### Crystals of space group P3m1, computed formation energy, density and mean nearest-neighbour distance

This entry records calculated formation energy, density and mean nearest-neighbour distance for 9 crystals of space group P3m1. All values were obtained with PET-OMat-S as implemented in UPET 0.3.1.

| crystal | formation energy (eV/atom) | density (g/cm³) | mean nearest-neighbour distance (Å) |
|---|---|---|---|
| La2Zn3Ni3PdGe3 | −0.475 | 7.79 | 2.6395 |
| InAgAu2Sn | −0.108 | 10.73 | 2.8127 |
| NaLiSe2 | −0.841 | 3.39 | 2.6803 |
| AlGa2InSb4 | −0.117 | 5.03 | 2.7207 |
| Al4AsN3 | −0.942 | 3.46 | 1.9754 |
| Mg3CdS4 | −1.225 | 2.73 | 2.4778 |
| AlGaIn2As4 | −0.288 | 4.88 | 2.5536 |
| TiTa3C4 | −0.151 | 9.54 | 2.0672 |
| Ta2CrRuN4 | −0.456 | 9.66 | 1.9448 |

Of the crystals in the table, InAgAu2Sn has the highest density (10.73 g/cm³) and Mg3CdS4 the lowest (2.73 g/cm³). In most cases, a crystal with a higher formation energy also has a higher density. AlGa2InSb4 and Ta2CrRuN4 run against this tendency. AlGa2InSb4 has the higher formation energy of the two (−0.117 eV/atom against −0.456 eV/atom), yet its density is lower (5.03 g/cm³ against 9.66 g/cm³). The same departure is seen for AlGaIn2As4 relative to La2Zn3Ni3PdGe3. Although AlGaIn2As4 has the higher formation energy (−0.288 eV/atom against −0.475 eV/atom for La2Zn3Ni3PdGe3), its density, 4.88 g/cm³, is lower than that of La2Zn3Ni3PdGe3, which is 7.79 g/cm³. Of the crystals in the table, 3 contain aluminium. Their mean density is 4.46 g/cm³, while that of the other crystals is 7.31 g/cm³.